**Crystals of space group P3m1: elastic constant C12, Grüneisen parameter and Debye temperature**

Listed below are 11 crystals of space group P3m1 together with their elastic constant C12, Grüneisen parameter and Debye temperature, as obtained from calculations with PET-OMAD-S in UPET 0.3.1.

```
crystal   C12 (GPa)  Grüneisen parameter at 300 K  elastic Debye temperature (K)
AlIn2Sb3       29.1                         0.944                          220.2
InAlSb2        33.2                         0.231                          219.7
Ga2SbAs        34.3                         0.829                          261.6
SrAlSiH        41.1                         1.333                          439.2
Si2Sn          43.0                         0.416                          329.7
CaGaSiH        43.9                         1.539                          430.3
MgZn2S3        49.3                         0.623                          336.5
Si2Ge          49.5                         0.430                          447.6
CdZnS2         50.9                         0.611                          269.1
ZnBeS2         57.7                         0.729                          472.3
InAlN2        115.1                         0.647                          510.4
```

As a rule, though not without exceptions, a higher elastic constant C12 is accompanied by a higher Debye temperature. A counterexample is provided by CdZnS2 and SrAlSiH. The former has the higher elastic constant C12, 50.9 GPa as opposed to 41.1 GPa, but the lower Debye temperature, 269.1 K as opposed to 439.2 K. The crystals InAlN2 and InAlSb2 mark the two ends of the range in Debye temperature, with 510.4 K and 219.7 K, respectively. Averaged over the 3 crystals that contain antimony, the Debye temperature is 233.8 K. The average for the other crystals is 404.4 K.